Computed shear modulus and formation energy of selected crystals of three elements

Calculations with PET-MAD-S 1.6 in UPET provided the shear modulus and formation energy of the 10 crystals of three elements in the table.

| crystal | shear modulus (GPa) | formation energy (eV/atom) |
|---|---|---|
| Lu2ScGa9 (P-3m1) | 53 | -0.5196 |
| Ti3PtS8 (R-3m) | 30 | -1.2029 |
| Ta3WC4 (C2/c) | 152 | -0.5010 |
| La2CF (R-3m) | 48 | -1.7325 |
| PdPtSi2 (P2_1/m) | 69 | -0.6146 |
| Hf2Ta3C5 (R-3m) | 155 | -0.9019 |
| Ga3AsP2 (Imm2) | 46 | -0.4896 |
| Hg2SeS (P-4m2) | 13 | -0.2379 |
| TiAl5Ru6 (Cmmm) | 104 | -0.7503 |
| Ti5WC3 (Cm) | 67 | -0.7136 |

The formation energy ranges from -1.7325 eV/atom for La2CF to -0.2379 eV/atom for Hg2SeS. The data give no indication of a systematic dependence of the shear modulus on the formation energy.